Calculations with r2SCAN+rVV10 in VASP gave the elastic constant C13 and volume per atom of 11 crystals that contain nitrogen, which are listed here.

```
crystal	structure	C13 (GPa)	volume per atom (Å³)
ScGaN2	R-3m	102.8	10.38
HfGeN2	R-3m	90.7	12.61
Ga3P2N	P3m1	53.5	17.07
AlN	P-6m2	33.2	11.81
BN	WC type	2.0	5.86
InN	wurtzite	94.3	15.52
GaInN2	R-3m	98.9	10.96
ZrGeN2	R-3m	86.8	12.89
Al3P2N	P3m1	60.2	16.76
GeSnN2	R-3m	103.7	12.83
BN	R3m	-1.0	8.75
```

The elastic constant C13 ranges from -1.0 GPa for BN (R3m) to 103.7 GPa for GeSnN2. In these data, the volume per atom gives no clear indication of the elastic constant C13. The 3 crystals that contain germanium have a mean elastic constant C13 of 93.7 GPa, the others one of 55.5 GPa.